The outward shift of the neighbours and defect formation energy of 7 point defects in crystals that contain tungsten follow. They were calculated with VASP, using rev-vdW-DF2.

| crystal | crystal structure | defect | mean outward shift of neighbours (Å) | defect formation energy (eV) |
|---|---|---|---|---|
| WMoO4 | P-6m2 | Mo vacancy, +2% biaxial strain in the (0001) plane, cell of 23 atoms | 0.123 | 5.998 |
| W2TeSe2S | P3m1 | Se-on-W antisite (next to 3 S and 3 Se), cell of 24 atoms | 0.099 | 4.686 |
| TiWTe2Se2 | P3m1 | Ti vacancy, cell of 23 atoms | 0.049 | 3.164 |
| WMoSe2S2 | P-6m2 | Mo-on-Se antisite, cell of 24 atoms | -0.052 | 4.791 |
| WMo3Te4S4 | Pm | Mo vacancy (site 3 of 3), cell of 23 atoms | -0.063 | 4.208 |
| W3MoTe8 | Pmm2 | W vacancy (site 2 of 3), cell of 23 atoms | -0.078 | 2.373 |
| WMoTe4 | P-6m2 | W vacancy, cell of 23 atoms | -0.079 | 2.365 |

The defect formation energy is highest for the Mo vacancy in WMoO4, 5.998 eV, and lowest for the W vacancy in WMoTe4, 2.365 eV. The defect formation energy and the outward shift of the neighbours tend to rise together. A higher defect formation energy usually comes with a larger outward shift of the neighbours. Not every pair fits. For the Mo-on-Se antisite in WMoSe2S2 the defect formation energy is 4.791 eV and the outward shift of the neighbours is -0.052 Å. For the Se-on-W antisite in W2TeSe2S they are 4.686 eV and 0.099 Å. The outward shift of the neighbours of the Mo-on-Se antisite in WMoSe2S2 is smaller, although its defect formation energy is higher.

All defects carry no charge. Energies are given for exchange of atoms with the pure elements.